## Defect formation energy and maximum shift of a host atom for a set of point defects in crystals that contain zirconium

The following table gathers 11 point defects in crystals that contain zirconium, together with their defect formation energy and maximum shift of a host atom as calculated at the SevenNet-0 level in SevenNet 0.13.0.

```
crystal,crystal structure,defect,defect formation energy (eV),max. shift of a host atom (Å)
Zr3TiO8,I-42m,"Li interstitial, cell of 25 atoms",0.224,0.3
ZrRu2,P6_3/mmc,"Zr vacancy, cell of 35 atoms",2.083,0.2
Zr2Fe,I4/mcm,"Zr interstitial, cell of 25 atoms",3.598,0.5
BaZr2PbO6,Amm2,"Pb interstitial, cell of 31 atoms",4.353,1.1
ZrHf2NbO8,Amm2,"O vacancy (site 4 of 6), cell of 23 atoms",5.124,0.4
ZrHfAl4C5,R3m,"C interstitial, cell of 34 atoms",1.984,0.8
Zr2HfTiO8,P-42m,"Ti interstitial, cell of 25 atoms",1.908,0.2
ZrTi2N3,P-3m1,"N interstitial, cell of 25 atoms",2.542,0.6
ScZrTaO6,P4_2nm,"Ta vacancy, cell of 35 atoms",17.560,0.8
Ba2ZrTiO6,Amm2,"Ba interstitial, cell of 31 atoms",8.033,0.7
ZrHf3N4,Cmmm,"Hf-on-Zr antisite, +0.75% biaxial strain in the (001) plane, cell of 32 atoms",-0.135,0.0
```

There is a general tendency in the table for the defect formation energy to increase as the maximum shift of a host atom increases. Not every pair follows the trend. Compare the C interstitial in ZrHfAl4C5 and the O vacancy in ZrHf2NbO8: the maximum shift of a host atom is 0.8 Å for the C interstitial in ZrHfAl4C5 and 0.4 Å for the O vacancy in ZrHf2NbO8, while the defect formation energy is 1.984 eV and 5.124 eV, so here the defect formation energy is lower for the crystal whose maximum shift of a host atom is larger. The defect formation energy ranges from -0.135 eV for the Hf-on-Zr antisite in ZrHf3N4 up to 17.560 eV for the Ta vacancy in ScZrTaO6.

All defects here are neutral, and their energies refer to atoms exchanged with the pure elements.